# Computed ionisation energy and net spin moment per atom of films with (100) faces

Here 8 films with (100) faces appear with their ionisation energy and net spin moment per atom, each computed with PBE using VASP 6.6.1.

```
crystal         crystal structure    film  ionisation energy (eV)  net moment per atom (μB)
YCrO3(100)                   Pnma   5.6 Å                     4.0                       0.6
CaMnO3(100)                  Pnma  10.7 Å                     5.5                       0.6
TiBrCl(100)                P4/nmm   6.9 Å                     4.1                       0.7
Mn2HgS3(100)                 Imm2   4.1 Å                     4.6                       1.7
LiNiO2(100)                  C2/m   9.6 Å                     6.4                       0.3
MnCdTe2(100)               Pmn2_1   4.6 Å                     5.0                       1.2
BaFe2P2O8(100)                P-1   8.1 Å                     4.6                       0.6
SrCo2SeC(100)                I4mm   7.2 Å                     3.8                       0.0
```

Of all entries, Mn2HgS3(100) reaches the largest net spin moment per atom (1.7 μB), while SrCo2SeC(100) stays at the smallest (0.0 μB). Knowing the net spin moment per atom tells us little about the ionisation energy here. We split the table: the 3 crystals that contain manganese average 1.2 μB in net spin moment per atom, the others 0.4 μB.